Calculated transverse speed of sound, elastic constant C11 and mean nearest-neighbour distance for crystals that contain hafnium

The table below lists transverse speed of sound, elastic constant C11 and mean nearest-neighbour distance for 11 crystals that contain hafnium, all calculated with PET-OMAD-S in UPET.

| crystal | structure | transverse speed of sound (km/s) | C11 (GPa) | mean nearest-neighbour distance (Å) |
|---|---|---|---|---|
| Y4HfN5 | I4/m | 4.3 | 391.9 | 2.3216 |
| ZrHfTi2Nb2N6 | P3m1 | 4.1 | 437.2 | 2.1671 |
| Zr2HfTiN4 | P-6m2 | 4.1 | 447.1 | 2.2114 |
| HfTiVN3 | P-3m1 | 4.0 | 456.5 | 2.1157 |
| ZrHfNb2N4 | P-6m2 | 3.8 | 456.6 | 2.2098 |
| HfMoCN | P-3m1 | 3.7 | 431.1 | 2.2238 |
| ZrHf3N4 | P4/mmm | 3.5 | 451.8 | 2.2336 |
| HfNiGe | half-Heusler | 2.6 | 246.1 | 2.5083 |
| HfAlCu2 | Heusler | 2.1 | 167.5 | 2.6577 |
| Mg2HfGeSe6 | R3 | 2.0 | 98.0 | 2.6019 |
| HfSnSe4 | I-4 | 1.1 | 19.6 | 2.5206 |

The mean nearest-neighbour distance of HfAlCu2 is largest in the table at 2.6577 Å, while that of HfTiVN3 is smallest at 2.1157 Å. In most cases the crystal with the larger mean nearest-neighbour distance has the lower elastic constant C11. Not every pair follows it. For ZrHf3N4 the mean nearest-neighbour distance is 2.2336 Å and for ZrHfTi2Nb2N6 it is 2.1671 Å, but the elastic constant C11 of ZrHf3N4 (451.8 GPa) is higher than that of ZrHfTi2Nb2N6 (437.2 GPa). HfAlCu2 also goes against the trend when compared with HfSnSe4. It has the larger mean nearest-neighbour distance, 2.6577 Å to 2.5206 Å, and still its elastic constant C11 of 167.5 GPa is higher than the 19.6 GPa found for HfSnSe4. For HfNiGe and HfSnSe4 the mean nearest-neighbour distance is close, 2.5083 Å against 2.5206 Å. The elastic constant C11 is not: 246.1 GPa against 19.6 GPa.